Computed band gap, formation energy and volume per atom in a set of crystals of space group C2/m that contain fluorine

The table below lists band gap, formation energy and volume per atom for 9 crystals of space group C2/m that contain fluorine, calculated with PBE in GPAW 26.7.0. Unlike the other columns, the mean atomic mass was not calculated but derived from the formula.

| crystal | band gap (eV) | formation energy (eV/atom) | volume per atom (Å³) | mean atomic mass (u) |
|---|---|---|---|---|
| Na3HF2 | 4.22 | -1.8655 | 13.3 | 18.00 |
| Mg3ZnF8 | 5.65 | -3.2079 | 11.6 | 24.19 |
| Mg3CdF8 | 5.16 | -3.1606 | 12.4 | 28.11 |
| AlGaFe2F10 | 0.60 | -2.5215 | 12.9 | 28.46 |
| Mg3HgF8 | 3.45 | -2.9657 | 12.8 | 35.46 |
| K2AgF4 | 0.00 | -2.0359 | 17.8 | 37.44 |
| K2AuF4 | 0.00 | -1.8903 | 18.5 | 50.17 |
| Cs4KF5 | 5.36 | -2.6309 | 26.9 | 66.57 |
| Cs4RbF5 | 5.30 | -2.6297 | 27.6 | 71.21 |

As a tendency, the crystals whose band gap is larger show a lower formation energy. Na3HF2 and AlGaFe2F10 do not follow the tendency. The band gap is 4.22 eV for Na3HF2 and 0.60 eV for AlGaFe2F10, so larger for Na3HF2, while the formation energy of Na3HF2 (-1.8655 eV/atom) is higher than that of AlGaFe2F10 (-2.5215 eV/atom). A mean band gap of 1.79 eV is found for the 3 crystals that contain potassium, and one of 4.06 eV for the others.

Measured band gaps are usually larger than those obtained with PBE.